Results for selenium-doped crystals that contain phosphorus: maximum gap near the Fermi level, change in volume per atom and distance to the site's neighbours

This table holds calculated maximum gap near the Fermi level, change in volume per atom and distance to the site's neighbours for 18 selenium-doped crystals that contain phosphorus. The calculations were done in the unnamed code at the r2SCAN level.

| crystal | crystal structure | defect | max. gap near the Fermi level (eV) | change in volume (%) | mean distance to neighbours (Å) |
|---|---|---|---|---|---|
| AlInBiP | Pm | Se-doped, cell of 32 atoms | 0.2 | -1.9 | 2.71 |
| TaNbP2 | Pc | Se-doped, cell of 32 atoms | 0.3 | 0.6 | 2.59 |
| Ga4Sb2AsP | Pm | Se-doped, cell of 32 atoms | 0.3 | 1.7 | 2.59 |
| AlGa3Sb2P2 | Cm | Se-doped, cell of 32 atoms | 0.3 | -0.9 | 2.59 |
| GaInP2 | Cm | Se-doped, cell of 36 atoms | 0.4 | 1.2 | 2.57 |
| In2AsP | Pmn2_1 | Se-doped, cell of 32 atoms | 0.5 | 1.2 | 2.74 |
| GaInAsP | I2_12_12_1 | Se-doped, cell of 32 atoms | 0.9 | 1.2 | 2.64 |
| Ga5As4P | Imm2 | Se-doped, cell of 30 atoms | 0.9 | 1.6 | 2.56 |
| ZnSnP2 | I-42d | Se-doped, cell of 40 atoms | 0.9 | 0.0 | 2.56 |
| Ca2Be4As3P | Cm | Se-doped, cell of 50 atoms | 1.0 | 0.0 | 2.43 |
| Al4SbAs2P | P-42m | Se-doped, cell of 64 atoms | 1.0 | 0.3 | 2.58 |
| Ga3In4AsP6 | Cm | Se-doped, cell of 28 atoms | 1.0 | 2.0 | 2.65 |
| Zn2PN3 | Cmc2_1 | Se-doped, cell of 36 atoms | 1.3 | 4.7 | 2.32 |
| Al2AsP | P3m1 | Se-doped, cell of 48 atoms | 1.3 | 0.2 | 2.54 |
| Cu2AgPS4 | Pmn2_1 | Se-doped, cell of 32 atoms | 1.4 | 1.1 | 2.42 |
| Al2Ga2As3P | P-4m2 | Se-doped, cell of 32 atoms | 1.5 | 1.0 | 2.55 |
| AlGa2AsP2 | P3m1 | Se-doped, cell of 24 atoms | 1.6 | 0.8 | 2.53 |
| AlGa2In2P5 | Cm | Se-doped, cell of 30 atoms | 1.7 | 1.3 | 2.57 |

- No crystal in the table exceeds the maximum gap near the Fermi level of Se-doped AlGa2In2P5, which is 1.7 eV, and none falls below that of Se-doped AlInBiP, which is 0.2 eV.
- There is a tendency for the distance to the site's neighbours to be smaller when the maximum gap near the Fermi level is larger.
- One exception is Se-doped AlGa2In2P5. Its maximum gap near the Fermi level is larger than that of Se-doped Ca2Be4As3P (1.7 eV against 1.0 eV), and still its distance to the site's neighbours, at 2.57 Å, is larger than that of Se-doped Ca2Be4As3P, at 2.43 Å.
- The 3 crystals that contain antimony have a mean maximum gap near the Fermi level of 0.5 eV. For the others, the mean is 1.0 eV.